### Sulfur vacancies in crystals that contain sulfur and their calculated density of states near the Fermi level and defect formation energy

The table lists the density of states near the Fermi level and defect formation energy of 8 sulfur vacancies in crystals that contain sulfur, all calculated with r2SCAN in GPAW 26.7.0.

```
crystal    crystal structure                                               defect  DOS within 0.4 eV of the Fermi level (states/eV per atom)  defect formation energy (eV)
TaReTe2S2               Imm2  S vacancy (next to 2 Re and 1 Ta), cell of 23 atoms                                                        0.5                          3.90
NbS                NiAs type                          S vacancy, cell of 35 atoms                                                        0.6                          0.82
MgSnS2                  Pmmm           S vacancy (next to 6 Mg), cell of 23 atoms                                                        0.1                          4.33
ReMoTe2S2               Imm2  S vacancy (next to 2 Mo and 1 Re), cell of 23 atoms                                                        0.4                          3.91
CuS                 P6_3/mmc            S vacancy (5-fold site), cell of 35 atoms                                                        0.4                          2.88
Co3Sn2S2                R-3m                          S vacancy, cell of 27 atoms                                                        0.4                          2.37
V3S4                  P6_3/m            S vacancy (6-fold site), cell of 27 atoms                                                        0.5                          2.77
Zr2CS               P6_3/mmc                          S vacancy, cell of 31 atoms                                                        0.3                          4.55
```

Crystals with a higher density of states near the Fermi level tend to have a lower defect formation energy, though not in every case. The S vacancy in TaReTe2S2 breaks this: its density of states near the Fermi level is higher than that of the S vacancy in Co3Sn2S2, 0.5 states/eV per atom against 0.4 states/eV per atom, yet its defect formation energy is higher, 3.90 eV against 2.37 eV. The defect formation energy spans from the S vacancy in NbS, at 0.82 eV, to the S vacancy in Zr2CS, at 4.55 eV.

We treat the defects as neutral, with energies for atoms exchanged with the pure elements.